Here we compare ionisation energy and band gap for 9 films that contain antimony. The values come from calculations with HSE03, run in VASP. Structure relaxation was done separately, with r2SCAN.

```
crystal,crystal structure,film,ionisation energy (eV),band gap (eV)
Al2InSb3(010),Imm2,6.7 Å,5.073,0.38
Ga3Sb2As(100),I-4m2,6.3 Å,4.906,0.41
Ga5Sb2As2P(11-20),R3m,6.2 Å,5.225,0.63
BSb(110),zinc blende,7.4 Å,5.080,0.72
GaIn2Sb3(010),Imm2,13.5 Å,4.697,0.75
In5Sb3P2(100),Imm2,6.6 Å,5.129,0.77
GaIn2SbAs2(100),Imm2,6.5 Å,5.165,0.79
ZnSnSb2(110),I-42d,4.5 Å,5.086,0.88
InSb(11-20),wurtzite,9.2 Å,5.056,1.46
```

No clear link between band gap and ionisation energy appears here. Of all the crystals here, InSb(11-20) has the largest band gap. Its value is 1.46 eV. The smallest band gap is that of Al2InSb3(010), 0.38 eV.